Calculated minimum direct gap and ionisation energy of films with (110) faces

The minimum direct gap and ionisation energy given below for 8 films with (110) faces were obtained from PBE+D3(BJ) calculations performed with GPAW. The crystal structures had previously been relaxed with LDA.

```
crystal,crystal structure,film,minimum direct gap (eV),ionisation energy (eV)
Mg3Cd2O5(110),–,"8 Å, Cd at the surface",0.954,5.26
GaSb(110),zinc blende,8.6 Å,1.103,4.51
ZnSnP2(110),I-42d,7.9 Å,1.131,5.12
SiS2(110),I-42d,9.5 Å,2.364,6.63
MgO(110),–,"8 Å, Mg at the surface",3.087,5.44
Si2N2O(110),Cmc2_1,14.0 Å,3.851,6.47
BeSe(110),zinc blende,3.6 Å,4.864,6.08
SiO2(110),C222_1,4.3 Å,5.618,8.33
```

The values of ionisation energy span the interval between 4.51 eV, for GaSb(110), and 8.33 eV, for SiO2(110). Crystals with a larger minimum direct gap generally also have a higher ionisation energy, although the trend is not without exceptions. The trend does not hold for BeSe(110) and SiS2(110). The minimum direct gap is larger for BeSe(110) (4.864 eV) than for SiS2(110) (2.364 eV), but the ionisation energy of BeSe(110), 6.08 eV, is lower than the 6.63 eV of SiS2(110).